Table of volume per atom, Debye temperature and lattice parameter b, crystals of space group F222 that contain silicon

This table covers 6 crystals of space group F222 that contain silicon. The columns give volume per atom, Debye temperature and lattice parameter b, calculated with PET-OMAD-S in UPET.

| crystal | volume per atom (Å³) | elastic Debye temperature (K) | b (Å) |
|---|---|---|---|
| TiVSi2Ge2 | 13.99 | 580.65 | 8.25 |
| HfTaSi4 | 15.00 | 476.32 | 8.39 |
| HfNbSi4 | 15.06 | 517.79 | 8.40 |
| TiTaSi2Ge2 | 14.88 | 490.04 | 8.44 |
| TiNbSi2Ge2 | 14.91 | 542.23 | 8.44 |
| ZrHfSi4 | 16.01 | 459.56 | 8.53 |

The volume per atom is largest for ZrHfSi4 (16.01 Å³) and smallest for TiVSi2Ge2 (13.99 Å³). Where the Debye temperature is higher, the volume per atom is mostly smaller.

Compare HfNbSi4 and HfTaSi4. For HfNbSi4, the Debye temperature is 517.79 K, for HfTaSi4 it is 476.32 K. So the Debye temperature of HfNbSi4 is higher. But the volume per atom of HfNbSi4, 15.06 Å³, is larger than that of HfTaSi4, 15.00 Å³. The mean volume per atom is 14.59 Å³ for the 3 crystals that contain germanium. It is 15.36 Å³ for the rest.